For this table I ran VASP with r2SCAN on 6 crystals that contain chlorine and took their formation energy, Fermi velocity and mean nearest-neighbour distance from the output.

| crystal | structure | formation energy (eV/atom) | mean Fermi velocity (×10⁵ m/s) | mean nearest-neighbour distance (Å) |
|---|---|---|---|---|
| VCl2 | fluorite | -1.12 | 1.7 | 2.696 |
| HfCl2 | fluorite | -0.95 | 1.8 | 2.687 |
| Cd2AsCl | P-6m2 | -0.40 | 3.5 | 2.830 |
| Cd2BiCl | R3m | -0.32 | 3.7 | 2.821 |
| VCl | rock salt | -0.26 | 3.9 | 2.668 |
| Ta2Cl | C2/m | -0.12 | 4.1 | 2.616 |

I checked: ordered by Fermi velocity or by formation energy, the crystals come out in the same sequence, without a single swap.